Table of band gap, ionisation energy and electron affinity for films with (001) faces

Here we list 10 films with (001) faces together with their band gap, ionisation energy and electron affinity. The values are results of PBEsol calculations that we run in GPAW.

```
crystal     crystal structure              film  band gap (eV)  ionisation energy (eV)  electron affinity (eV)
SrF2(001)                Pnma             3.7 Å           7.01                    8.58                     1.6
RbCl(001)           rock salt             9.8 Å           4.81                    6.05                     1.2
ZrO2(001)            P4_2/mnm             9.7 Å           3.82                    6.06                     2.2
Ge(001)               diamond   7.1 Å, H-capped           1.47                    4.93                     3.5
Si(001)               diamond   9.5 Å, H-capped           1.18                    5.05                     3.9
Sn(001)               diamond   6.5 Å, H-capped           1.18                    5.04                     3.9
Ge2Sn(001)               C2/m   5.4 Å, H-capped           1.03                    4.81                     3.8
SnSO(001)               P2_13            11.5 Å           1.00                    6.23                     5.2
GeO2(001)              rutile             8.7 Å           0.58                    7.01                     6.4
Si3Ge(001)               P2/m  13.4 Å, H-capped           0.56                    4.38                     3.8
```

Crystals with a larger electron affinity mostly have a smaller band gap. One departure is seen for Si(001), whose electron affinity of 3.9 eV is larger than the 3.8 eV of Si3Ge(001), while its band gap of 1.18 eV is larger than the 0.56 eV of Si3Ge(001).

The electron affinity ranges from 1.2 eV for RbCl(001) to 6.4 eV for GeO2(001). Averaging the electron affinity gives 4.6 eV over the 3 crystals that contain oxygen and 3.1 eV over the others.